## Calculated volume per atom and density for crystals of space group C2/m

Here you find calculated volume per atom and density for 12 crystals of space group C2/m. The method is PBE, and the program is the unnamed code. The mean atomic mass is taken from the formula. It is not a result of the calculations.

```json
[
  {"crystal": "Be3B2", "volume per atom (Å³)": 7.7, "mean atomic mass (u)": 9.7, "density (g/cm³)": 2.1},
  {"crystal": "AlH", "volume per atom (Å³)": 11.1, "mean atomic mass (u)": 14.0, "density (g/cm³)": 2.1},
  {"crystal": "Cl", "volume per atom (Å³)": 35.0, "mean atomic mass (u)": 35.5, "density (g/cm³)": 1.7},
  {"crystal": "Ca", "volume per atom (Å³)": 42.4, "mean atomic mass (u)": 40.1, "density (g/cm³)": 1.6},
  {"crystal": "GaPtC2N2", "volume per atom (Å³)": 13.1, "mean atomic mass (u)": 52.8, "density (g/cm³)": 6.7},
  {"crystal": "Ti3Se", "volume per atom (Å³)": 25.3, "mean atomic mass (u)": 55.6, "density (g/cm³)": 3.7},
  {"crystal": "TiMo3Ge8", "volume per atom (Å³)": 15.6, "mean atomic mass (u)": 76.4, "density (g/cm³)": 8.1},
  {"crystal": "Cd3Hg2O5", "volume per atom (Å³)": 16.3, "mean atomic mass (u)": 81.8, "density (g/cm³)": 8.3},
  {"crystal": "Sc2GeTe4", "volume per atom (Å³)": 30.2, "mean atomic mass (u)": 96.1, "density (g/cm³)": 5.3},
  {"crystal": "HfSn3Se8", "volume per atom (Å³)": 30.5, "mean atomic mass (u)": 97.2, "density (g/cm³)": 5.3},
  {"crystal": "Sb", "volume per atom (Å³)": 29.8, "mean atomic mass (u)": 121.8, "density (g/cm³)": 6.8},
  {"crystal": "Os", "volume per atom (Å³)": 14.3, "mean atomic mass (u)": 190.2, "density (g/cm³)": 22.0}
]
```

Of all crystals in the table, Os has the highest density (22.0 g/cm³). Ca has the lowest density (1.6 g/cm³). As a rule, a higher mean atomic mass comes with a higher density. There may be exceptions. Compare HfSn3Se8 (mean atomic mass 97.2 u, density 5.3 g/cm³) with TiMo3Ge8 (mean atomic mass 76.4 u, density 8.1 g/cm³). HfSn3Se8 has the higher mean atomic mass, yet the lower density. HfSn3Se8 is less dense than TiMo3Ge8 because its atoms take up more room (30.5 Å³ against 15.6 Å³). This outweighs their higher mass. Density is mean atomic mass divided by volume per atom. Compare Ca with Be3B2 as well. The mean atomic mass is 40.1 u for Ca and 9.7 u for Be3B2. So Ca has the higher mean atomic mass. But the density of Ca (1.6 g/cm³) is lower than that of Be3B2 (2.1 g/cm³). This is a further exception. The volume per atom is 42.4 Å³ for Ca and 7.7 Å³ for Be3B2. This explains why Ca is less dense, even with heavier atoms. Density is mass per atom divided by volume per atom.